Sheets that contain zirconium: mean nearest-neighbour distance, layer spacing and energy above the bulk

Below are the mean nearest-neighbour distance, layer spacing and energy above the bulk of 10 sheets that contain zirconium, as calculated using PET-MAD-S 1.6+D3(BJ) in UPET.

```
crystal         form  mean nearest-neighbour distance (Å)  layer spacing (Å)  energy above the bulk (J/m²)
ZrTe5       2 layers                                2.884             7.3252                          0.29
ZrSnS4      3 layers                                2.566             5.8910                          0.34
ZrHf3Se4S4  2 layers                                2.583             6.0588                          0.34
Zr2Hf3S10   2 layers                                2.547             5.8169                          0.35
ZrHf3S8     2 layers                                2.544             5.8263                          0.35
Zr3Se2S4    2 layers                                2.591             5.9345                          0.35
ZrHf3Se3S5  2 layers                                2.574             6.0075                          0.35
ZrHfSe2S2   2 layers                                2.587             6.0819                          0.36
ZrSeS       3 layers                                2.608             5.9429                          0.36
ZrHfTiS6    2 layers                                2.463             5.7730                          0.40
```

A larger mean nearest-neighbour distance tends to go with a larger layer spacing, although not in every case. Compare Zr3Se2S4 with ZrHf3Se4S4: mean nearest-neighbour distance 2.591 Å against 2.583 Å, layer spacing 5.9345 Å against 6.0588 Å. Here the larger mean nearest-neighbour distance comes with a smaller layer spacing, contrary to the tendency. ZrTe5 shows the largest layer spacing in the table, at 7.3252 Å, whilst ZrHfTiS6 shows the smallest, at 5.7730 Å.